The 15 crystals that contain selenium in the table are listed with their formation energy and band gap. These were obtained from calculations with PBE in GPAW 26.7.0. The mean atomic mass requires no calculation beyond the formula. Whether every crystal listed here can be made is not determined by these calculations, and some are known only as calculated structures.

```
crystal             structure  mean atomic mass (u)  formation energy (eV/atom)  band gap (eV)
Be2TeSe                    Cm                  56.1                       -0.56           2.16
Zn5Se2S3                 Imm2                  58.1                       -0.51           0.00
CuSeS                  Pca2_1                  58.2                       -0.08           0.00
Zn2AlCuSe4              I-42m                  67.1                       -0.67           0.82
NbV2MoSe8                Pmmm                  76.9                       -0.48           0.00
ZnCdSe2                  R-3m                  83.9                       -0.43           0.00
GaInSe3                  R-3c                  84.3                       -0.33           0.00
Zn3Te2Se                P-3m1                  88.4                       -0.24           0.00
LaGaSe3      cubic perovskite                  89.1                       -0.90           0.00
ZnCdHg2SeS3              Pmm2                  94.3                       -0.44           0.16
BaSrCrBiSe6             F-43m                  96.0                       -0.77           0.00
Hf2NbSe6                 Immm                 102.6                       -0.73           0.00
Ta2NbWSe8                P2/m                 105.9                       -0.50           0.00
GaHgTeSe                   C2                 119.2                       -0.22           0.99
Pt3Sb2Se2               I2_13                 141.0                       -0.30           0.00
```

The highest formation energy belongs to CuSeS (-0.08 eV/atom), the lowest formation energy to LaGaSe3 (-0.90 eV/atom). No clear connection between the mean atomic mass and the formation energy can be seen here. For Zn3Te2Se, the mean atomic mass is 88.4 u and the formation energy is -0.24 eV/atom. For LaGaSe3, these are 89.1 u and -0.90 eV/atom. The mean atomic mass is nearly the same, the formation energy clearly is not.